### Point defects in crystals that contain oxygen compared by maximum gap near the Fermi level and maximum atomic spin moment

Take 11 point defects in crystals that contain oxygen. Their maximum gap near the Fermi level and maximum atomic spin moment, as listed below, were obtained from PBE0 calculations in VASP. The atoms were not relaxed in these runs. That step had been done before, with PBEsol.

| crystal | crystal structure | defect | max. gap near the Fermi level (eV) | max. spin moment of an atom (μB) |
|---|---|---|---|---|
| Sr3PbO | Pm-3m | Pb vacancy, cell of 39 atoms | 0.8 | 0.0 |
| KLaO2 | R-3m | Ba-doped, cell of 28 atoms | 5.0 | 0.1 |
| YVO4 | I4_1/amd | 25% Cd | 4.2 | 0.1 |
| RbAgO | I4/mmm | Pb-doped, cell of 36 atoms | 1.8 | 0.2 |
| ScGaCu2O4 | P-3m1 | Ga vacancy, cell of 31 atoms | 1.9 | 0.3 |
| Sc2TaNbO8 | P2 | Hf-doped, cell of 24 atoms | 4.6 | 0.4 |
| Li2H2SeO5 | P2_1 | 12.5% Hg | 2.7 | 0.5 |
| WMoO6 | P4/n | 8.33% N | 0.5 | 0.5 |
| Y2Si2O7 | C2/m | 25% Al | 5.4 | 0.6 |
| TiSiO4 | P321 | 12.5% N | 3.4 | 0.6 |
| GaCuO2 | P6_3/mmc | Cu-on-Ga antisite, cell of 32 atoms | 1.3 | 0.9 |

Sorting by maximum gap near the Fermi level does not sort the maximum atomic spin moment. The two look unrelated in this set of crystals. In the table, the Cu-on-Ga antisite in GaCuO2 has the largest maximum atomic spin moment. That value is 0.9 μB. At the other end sits the Pb vacancy in Sr3PbO, with 0.0 μB.